# Computed values for crystals that contain caesium: volume per atom, density and formation energy

Calculated volume per atom, density and formation energy are given for 13 crystals that contain caesium. The calculations were done with PET-OMAD-S in UPET.

```
crystal,structure,volume per atom (Å³),density (g/cm³),formation energy (eV/atom)
CsBr,rock salt,46.421,3.81,-1.891
CsRb3Br4,Pm-3m,41.922,3.51,-1.848
CsLaS2,R-3m,31.428,4.44,-1.791
CsKICl,P4/mmm,44.955,3.09,-1.730
CsNaICl,P4/mmm,42.461,3.11,-1.549
CsSnCl3,cubic perovskite,33.419,3.56,-1.484
CsKInAgCl6,F-43m,27.526,3.66,-1.395
CsTlSnCl6,F-43m,28.710,4.30,-1.311
CsRbSnI3Br3,C2,38.588,4.58,-1.203
Cs2Pd3Se4,Fddd,28.218,5.89,-0.743
Cs2HgSnTe4,I-42m,37.731,6.03,-0.582
CsRbCd8As6,P2/m,26.962,6.03,-0.212
CsKPtC2,P2/m,25.967,5.00,-0.023
```

- At the top of the range in formation energy stands CsKPtC2, with -0.023 eV/atom. At the bottom stands CsBr, with -1.891 eV/atom.
- The density and the formation energy tend to rise together. A higher density is mostly found with a higher formation energy.
- One exception is CsBr compared with CsNaICl: CsBr has the higher density of the two (3.81 g/cm³ against 3.11 g/cm³), yet its formation energy is lower (-1.891 eV/atom against -1.549 eV/atom).
- If only the 3 crystals that contain bromine are taken, the mean formation energy is -1.647 eV/atom. For the others, the mean is -1.082 eV/atom.